Table of minimum optical phonon frequency and density: crystals that contain lutetium

The minimum optical phonon frequency and density of 19 crystals that contain lutetium were computed in SevenNet 0.13.0 at the SevenNet-l3i5+D3(BJ) level and are listed here.

| crystal | structure | min. optical phonon at Γ (cm⁻¹) | density (g/cm³) |
|---|---|---|---|
| LuY2ScO6 | I-42m | -352 | 5.8 |
| LuScAl2O6 | I-42m | -253 | 6.4 |
| Lu2YTiO6 | R32 | -222 | 7.2 |
| La2LuAlO6 | P4/mmm | -221 | 7.4 |
| LuYO3 | R-3c | -186 | 7.5 |
| LuYSc2O6 | R32 | -173 | 6.0 |
| LaLuMgO4 | Aem2 | -149 | 7.5 |
| LuTaO4 | P-4m2 | -138 | 10.7 |
| LaLuAl2O6 | R32 | -123 | 7.4 |
| LaLuAl2O6 | P4/mmm | -110 | 7.5 |
| LaLuO3 | R-3c | -92 | 8.3 |
| LuScI2O2 | P4mm | 18 | 6.5 |
| LuScBr2O2 | P4mm | 44 | 6.1 |
| La2Lu2N3F3 | Pm | 51 | 7.8 |
| LuScF6 | P-3m1 | 56 | 5.4 |
| LuNbS6 | Pm | 57 | 4.9 |
| LuAlGa2S6 | R3 | 69 | 4.7 |
| LaLuNb2O8 | I-4 | 92 | 6.7 |
| LuYTa2O8 | C2 | 102 | 8.6 |

LuYTa2O8 has the highest minimum optical phonon frequency, 102 cm⁻¹, while LuY2ScO6 has the lowest, -352 cm⁻¹. The minimum optical phonon frequency does not follow the density in any clear way here. Split by whether they contain oxygen, the crystals differ in mean minimum optical phonon frequency: -118 cm⁻¹ for those 15, 58 cm⁻¹ for the others.

Any negative phonon frequency listed here is an imaginary frequency, so the structure is not stable in this form.